**Calculated Debye temperature and mean nearest-neighbour distance of crystals that contain rhenium**

This table contains Debye temperature and mean nearest-neighbour distance of 11 crystals that contain rhenium, computed at the PET-OMAD-S level with UPET 0.3.1.

| crystal | structure | elastic Debye temperature (K) | mean nearest-neighbour distance (Å) |
|---|---|---|---|
| Ti2FeRe | P4/mmm | 388.08 | 2.6088 |
| ReW3O12 | Im-3m | 582.77 | 1.8841 |
| Re3MoO12 | P4/mmm | 616.83 | 1.8676 |
| OsRe | Pmma | 400.87 | 2.6927 |
| CuRe | P4/mmm | 283.63 | 2.5534 |
| ReW2O9 | P-3m1 | 581.07 | 1.8782 |
| ZnAlRe2Mo2 | Cm | 353.21 | 2.6240 |
| ZrHfV2Re2 | Imm2 | 250.79 | 2.7319 |
| NbRe2 | CdI2 type | 312.32 | 2.7049 |
| Re2Si | I4/mmm | 403.09 | 2.5537 |
| Os7Re | P-6m2 | 433.48 | 2.6717 |

Crystals with a larger mean nearest-neighbour distance mostly have a lower Debye temperature. One exception is given by OsRe and CuRe, with values of mean nearest-neighbour distance of 2.6927 Å and 2.5534 Å and values of Debye temperature of 400.87 K and 283.63 K. Here the crystal with the larger mean nearest-neighbour distance, OsRe, has the higher Debye temperature. At the top of the range in Debye temperature stands Re3MoO12 with 616.83 K. At the bottom stands ZrHfV2Re2 with 250.79 K.